This table holds calculated formation energy, volume per atom and density of states near the Fermi level for 8 crystals that contain tin, obtained with vdW-DF-cx in VASP. The mean atomic mass came from the formula, not from the calculations.

| crystal | structure | mean atomic mass (u) | formation energy (eV/atom) | volume per atom (Å³) | DOS within 0.2 eV of the Fermi level (states/eV per atom) |
|---|---|---|---|---|---|
| SnSb | zinc blende | 120.2 | 0.2628 | 39.28 | 1.046 |
| SnSb | CsCl type | 120.2 | 0.0453 | 26.72 | 0.595 |
| SiSn | CsCl type | 73.4 | 0.3595 | 20.84 | 0.531 |
| SnSb | P6/mmm | 120.2 | 0.0193 | 27.75 | 0.516 |
| BaMn2Sn2 | I4/mmm | 96.9 | -0.1704 | 24.51 | 0.409 |
| In2AuSn | P-6m2 | 136.3 | -0.0453 | 23.93 | 0.405 |
| Cu4AuSn | F-43m | 95.0 | -0.0135 | 14.10 | 0.357 |
| InCu4Sn | F-43m | 81.3 | -0.0057 | 15.04 | 0.234 |

A larger volume per atom tended to go with a higher density of states near the Fermi level. One exception was BaMn2Sn2: its volume per atom was larger than that of SiSn (24.51 Å³ against 20.84 Å³), yet its density of states near the Fermi level was lower (0.409 states/eV per atom against 0.531 states/eV per atom). The density of states near the Fermi level ranged from 0.234 states/eV per atom for InCu4Sn to 1.046 states/eV per atom for SnSb (zinc blende).